The ionisation energy, minimum direct gap and electron affinity of films with (110) faces

The table lists the ionisation energy, minimum direct gap and electron affinity of 11 films with (110) faces. All values were calculated with r2SCAN+D3(BJ) in VASP 6.6.1. Before these calculations, all structures had been relaxed with PBEsol.

| crystal | crystal structure | film | ionisation energy (eV) | minimum direct gap (eV) | electron affinity (eV) |
|---|---|---|---|---|---|
| SiO2(110) | C222_1 | 4.4 Å | 8.79 | 6.268 | 2.52 |
| CaCl2(110) | fluorite | 11.7 Å | 6.47 | 5.135 | 1.46 |
| CdCN2(110) | I-42d | 10.3 Å | 6.14 | 3.037 | 3.60 |
| CdO(110) | zinc blende | 10.7 Å | 5.94 | 0.663 | 5.28 |
| AlAs(110) | – | 14 Å, As at the surface | 5.64 | 1.673 | 4.49 |
| Ga3AsP2(110) | Cmc2_1 | 11.4 Å | 5.46 | 1.969 | 3.85 |
| InP(110) | – | 8 Å, P at the surface | 5.45 | 1.667 | 3.85 |
| BAs(110) | – | 12 Å, As at the surface | 5.29 | 1.542 | 4.89 |
| CuI(110) | zinc blende | 10.6 Å | 4.80 | 2.046 | 2.76 |
| CaGeN2(110) | I-42d | 7.7 Å | 4.72 | 2.392 | 2.33 |
| In2BiP(110) | – | 8 Å, Bi at the surface | 3.72 | 0.388 | 3.39 |

- Of all crystals in the table, SiO2(110) has the largest minimum direct gap, at 6.268 eV. The smallest minimum direct gap belongs to In2BiP(110), at 0.388 eV.
- A larger electron affinity usually means a smaller minimum direct gap in this table. The link is a tendency, not an exact one.
- An exception appears with AlAs(110) and In2BiP(110). Of the two, AlAs(110) has the larger electron affinity: 4.49 eV versus 3.39 eV. Its minimum direct gap, however, is larger: 1.673 eV versus 0.388 eV.